We look at the elastic constant C12 and elastic constant C11 of 7 crystals of space group R-3m that contain arsenic. The numbers are calculated, not measured. The method is PBE, and the program is the unnamed code. Mean atomic mass needs no calculation of the crystal. The formula fixes it.

| crystal | C12 (GPa) | C11 (GPa) | mean atomic mass (u) |
|---|---|---|---|
| Al2AsP | 59 | 152.7 | 40 |
| MgAl2As2 | 34 | 113.3 | 46 |
| MgGa2As2 | 33 | 106.5 | 63 |
| Ga6As | 27 | 79.6 | 70 |
| As | 37 | 128.4 | 75 |
| MgIn2As2 | 28 | 81.2 | 81 |
| MgTl2As2 | 22 | 52.6 | 117 |

The order by elastic constant C12 and the order by elastic constant C11 are identical. There is no exception. The mean elastic constant C12 is 29 GPa for the 4 crystals that contain magnesium. It is 41 GPa for the others.